In this example, 6 crystals of four elements are compared. Their maximum atomic spin moments were calculated with r2SCAN, using VASP 6.6.1. A different method, PBE+U, had been used to relax the crystal structures before these calculations were made. The mean atomic mass is not calculated in the same way as the other columns. It is obtained from the formula alone.

| crystal | mean atomic mass (u) | max. spin moment of an atom (μB) |
|---|---|---|
| Ba3V2WO9 (P6_3/mmc) | 56.11 | 1.71 |
| BaCrFeF7 (C2/c) | 37.82 | 3.69 |
| FeCu2Mo2O8 (P-1) | 38.68 | 3.63 |
| NaMnCrO4 (Pnma) | 27.70 | 3.05 |
| V2CrFe3O8 (R-3m) | 32.10 | 3.74 |
| Na2V3NiO10 (Pm) | 26.09 | 1.75 |

The maximum atomic spin moment ranges from 1.71 μB for Ba3V2WO9 to 3.74 μB for V2CrFe3O8. In this table, maximum atomic spin moment and mean atomic mass are not related in any clear way. The 3 crystals that contain iron have a mean maximum atomic spin moment of 3.69 μB. For the others, a mean of 2.17 μB is found.